Using VASP at the PBEsol level, we calculated the formation energies of 12 crystals that contain nickel. The values are listed below. The mean atomic mass needs no calculation, since it follows from the formula alone.

```
crystal       structure  mean atomic mass (u)  formation energy (eV/atom)
NiPd2Ir5Si8          Cm                    91                       -0.74
Co4Ni4Si5Ge3         Pm                    52                       -0.52
Ni6Ru2Si3Ge          Pm                    59                       -0.50
CoNi4Si10          Immm                    38                       -0.50
ScZnNi             Cmcm                    56                       -0.49
Ni5Pt3Si2Ge2       P3m1                    90                       -0.44
NiIrGe2          Pmc2_1                    99                       -0.37
NiCu6Pt           P-6m2                    79                       -0.03
FeNi               Imma                    57                       -0.01
Mn2NiPd          P4/mmm                    69                       -0.01
NiRu               P3m1                    80                        0.13
Ni8PtRu3           C2/m                    81                        0.14
```

At the top of the range for formation energy is Ni8PtRu3, with 0.14 eV/atom. At the bottom is NiPd2Ir5Si8, with -0.74 eV/atom. The formation energy and the mean atomic mass do not appear to be related in any clear way for these crystals. The 5 crystals that contain silicon have a mean formation energy of -0.54 eV/atom, compared with -0.09 eV/atom for the others.